Crystals of space group P2/m that contain nitrogen and their lattice parameter a, maximum zone-centre phonon frequency without LO shift, lattice parameter b and minimum optical phonon frequency

The lattice parameter a, maximum zone-centre phonon frequency without LO shift, lattice parameter b and minimum optical phonon frequency in this table came from PET-MAD-S 1.6 calculations run in UPET 0.3.1, one for each of the 13 crystals of space group P2/m that contain nitrogen.

```
crystal    a (Å)  max. phonon at Γ, no LO shift (cm⁻¹)  b (Å)  min. optical phonon at Γ (cm⁻¹)
ScAl2InN4   5.24                                709.07   3.05                              176
ZrTi2N3     5.37                                584.85   3.10                              152
Ti8CN3      4.97                                657.61   3.04                              131
Zr3Hf3CN5   5.63                                593.48   3.24                              105
ZrHf5N6     5.57                                515.42   3.21                              102
ZrHfMo2N4   5.09                                562.90   3.00                               20
HfTi2NbN4   5.32                                564.76   3.07                             −130
Nb6CN5      5.43                                721.62   3.12                             −238
Ta6CN5      5.42                                803.69   3.11                             −243
ZrWMo2N4    4.99                                570.46   2.93                             −246
V6CN5       5.01                                722.26   2.90                             −298
Y2ScBN4     5.89                                691.58   3.06                             −643
YSc4BN6     5.56                                703.87   3.08                             −648
```

We saw lattice parameter a follow lattice parameter b in the main, so that a larger lattice parameter b usually went with a larger lattice parameter a. Nb6CN5 and Y2ScBN4 were among the cases that broke the trend. With 3.12 Å, Nb6CN5 had a lattice parameter b that was larger than the 3.06 Å of Y2ScBN4, and still its lattice parameter a of 5.43 Å was smaller than the 5.89 Å of Y2ScBN4. The 3 crystals that contain scandium had a mean lattice parameter a of 5.56 Å, compared with 5.28 Å for the others. The series V6CN5 5.01 Å, Nb6CN5 5.43 Å, Ta6CN5 5.42 Å showed no steady trend in lattice parameter a down the group. We wrote the imaginary phonon frequencies as negative numbers in the table. Wherever one showed up, it told us the structure was not stable as it stood. Whether each of these crystals can be made was not something these calculations could answer, and some of them exist only on paper.